We have now calculated the effective hole mass and band gap for 9 sheets that contain tellurium, using LDA in CP2K 2026.2, and the results are collected in the table. Before these calculations, we relaxed all structures with r2SCAN+D3(BJ).

| crystal | form | hole mass (mₑ) | band gap (eV) |
|---|---|---|---|
| GeBiTe3 | 4 layers | 0.6 | 0.4 |
| Bi2Te3 | 3 layers | 1.0 | 0.5 |
| In4TeSeS2 | 2 layers | 0.3 | 0.7 |
| Ga2TeSe | 3 layers | 1.6 | 0.5 |
| Bi3SbTe6 | single layer | 0.4 | 0.8 |
| MoTeS | single layer | 2.9 | 0.9 |
| GaTe | 2 layers | 0.5 | 1.3 |
| Mo2TeS3 | single layer | 2.2 | 1.5 |
| BiSb5Te9 | single layer | 0.5 | 0.7 |

The effective hole mass ranges from 0.3 mₑ for In4TeSeS2 up to 2.9 mₑ for MoTeS. Across these crystals, the effective hole mass does not follow the band gap in any obvious direction. The mean effective hole mass is 1.8 mₑ among the 3 crystals that contain sulfur and 0.8 mₑ among those that don't.